The table lists the surface energy and mean nearest-neighbour distance of 13 films with (110) faces. The values were calculated with MEAM in LAMMPS.

| crystal | crystal structure | film | surface energy (J/m²) | mean nearest-neighbour distance (Å) |
|---|---|---|---|---|
| NiCu(110) | P4/mmm | 10.5 Å | 1.575 | 2.489 |
| CoPd(110) | Pmmm | 6.4 Å | 1.725 | 2.540 |
| Ni3Pd(110) | Pmmm | 8.3 Å | 1.503 | 2.507 |
| NiPt(110) | P4/mmm | 9.5 Å | 2.179 | 2.592 |
| Fe(110) | bcc | 8.0 Å | 2.350 | 2.455 |
| AlNi(110) | CsCl type | 12.2 Å | 1.650 | 2.490 |
| Rh(110) | fcc | 8.0 Å | 2.923 | 2.682 |
| Nb(110) | bcc | 9.4 Å | 2.253 | 2.673 |
| Mo(110) | bcc | 17.9 Å | 2.844 | 2.725 |
| CuPt(110) | P4/mmm | 5.9 Å | 2.011 | 2.623 |
| NiPd(110) | P4/mmm | 5.7 Å | 1.718 | 2.585 |
| AlCo(110) | CsCl type | 8.1 Å | 1.790 | 2.406 |
| LiMg(110) | CsCl type | 14.5 Å | 0.578 | 2.936 |

The surface energy of Rh(110) is 2.923 J/m². This is the highest value in the table. The surface energy of LiMg(110) is the lowest, at 0.578 J/m². The mean nearest-neighbour distance does not follow the surface energy in any clear way here.